Calculated refractive index, static permittivity, minimum optical phonon frequency and lattice parameter a of crystals of space group P6_3/mmc

Below are 6 crystals of space group P6_3/mmc with their refractive index, static permittivity, minimum optical phonon frequency and lattice parameter a. We computed them with PBE, using the unnamed code.

```
crystal,long-wavelength refractive index,static relative permittivity,min. optical phonon at Γ (cm⁻¹),a (Å)
GaAgO2,2.5,12,37.2,3.03
CuScO2,2.4,14,52.6,3.24
ScAgO2,2.4,14,40.8,3.24
YAgO2,2.2,11,32.4,3.53
LaAgO2,2.2,13,27.5,3.84
YAlO3,2.0,17,110.2,3.48
```

The refractive index and the lattice parameter a mostly run against each other: a higher refractive index usually means a smaller lattice parameter a. LaAgO2 is an exception. Its refractive index is higher than that of YAlO3 (2.2 against 2.0), but its lattice parameter a is larger (3.84 Å against 3.48 Å). The highest refractive index is found for GaAgO2 (2.5), the lowest refractive index for YAlO3 (2.0).